Electron affinity and interlayer binding energy of sheets that contain tellurium

Here are the electron affinity and interlayer binding energy for 7 sheets that contain tellurium. All values were calculated with rev-vdW-DF2, using VASP.

```
crystal                            form  electron affinity (eV)  binding energy of the two layers (J/m²)
PbBi2Te4  parallel, Te over a deeper Te                   4.630                                     0.33
MoTe2     turned 180°, Te over a hollow                   4.022                                     0.31
VTe2               parallel, Te over Te                   5.193                                     0.23
SnSb2Te4           parallel, Te over Sb                   4.469                                     0.31
PbSb2Te4           parallel, Te over Te                   4.519                                     0.18
GeBi2Te4           parallel, Te over Bi                   4.399                                     0.30
WTe2            turned 180°, Te over Te                   3.785                                     0.23
```

VTe2 has the largest electron affinity in the table, 5.193 eV, and WTe2 the smallest, 3.785 eV. In this table, the interlayer binding energy and the electron affinity are not related in any clear way.